## Mean nearest-neighbour distance and layer spacing of sheets that contain phosphorus: calculated values

Using GPAW at the LDA level, the mean nearest-neighbour distance and layer spacing were worked out for 6 sheets that contain phosphorus, as the table shows.

\begin{tabular}{lrrr}
\hline
crystal & form & mean nearest-neighbour distance (Å) & layer spacing (Å) \\
\hline
SrPbPI & turned 180°, Pb over P & 2.94 & 8.276 \\
MoPBr & 2 layers & 2.47 & 6.151 \\
TiPI & 4 layers & 2.53 & 5.992 \\
CrPI & parallel, P over a hollow & 2.45 & 5.911 \\
BP & 4 layers & 1.84 & 3.540 \\
B3P2N & 2 layers & 1.58 & 3.360 \\
\hline
\end{tabular}

At one end of the range was SrPbPI, with a mean nearest-neighbour distance of 2.94 Å. At the other was B3P2N, with 1.58 Å. Broadly, the crystals with the larger mean nearest-neighbour distances were also those with the larger layer spacings. The tendency did not hold for TiPI and MoPBr. Although TiPI had the larger mean nearest-neighbour distance, 2.53 Å against 2.47 Å, its layer spacing was smaller (5.992 Å against 6.151 Å).